For 18 elemental crystals we compute the density of states near the Fermi level and Fermi velocity with PBE in Elk 10.4.9. The table gives the values. We take the crystal structures as relaxed with r2SCAN and do not relax them again.

\begin{tabular}{lrrr}
\hline
crystal & structure & DOS within 0.2 eV of the Fermi level (states/eV per atom) & mean Fermi velocity (×10⁵ m/s) \\
\hline
Ag & P6\_3/mmc & 0.28 & 13.6 \\
Si & I4\_1/amd & 0.35 & 12.6 \\
Al & fcc & 0.38 & 14.9 \\
Al & bcc & 0.41 & 16.3 \\
W & bcc & 0.45 & 8.1 \\
Bi & Pm-3m & 0.55 & 16.7 \\
Mo & bcc & 0.62 & 7.9 \\
Re & hcp & 0.85 & 5.5 \\
Ir & fcc & 0.93 & 7.8 \\
Fe & bcc & 0.99 & 3.8 \\
Rh & fcc & 1.33 & 6.0 \\
Ta & bcc & 1.34 & 5.9 \\
Nb & bcc & 1.53 & 5.6 \\
Pt & fcc & 1.82 & 4.2 \\
Pt & hcp & 1.83 & 3.8 \\
La & hcp & 2.05 & 3.2 \\
Ti & bcc & 2.45 & 2.8 \\
La & bcc & 2.99 & 2.8 \\
\hline
\end{tabular}

Crystals with a higher Fermi velocity mostly have a lower density of states near the Fermi level. A comparison of Bi and Si runs against this tendency. Bi has the higher Fermi velocity of the two (16.7 ×10⁵ m/s against 12.6 ×10⁵ m/s), while its density of states near the Fermi level (0.55 states/eV per atom) is higher than that of Si (0.35 states/eV per atom).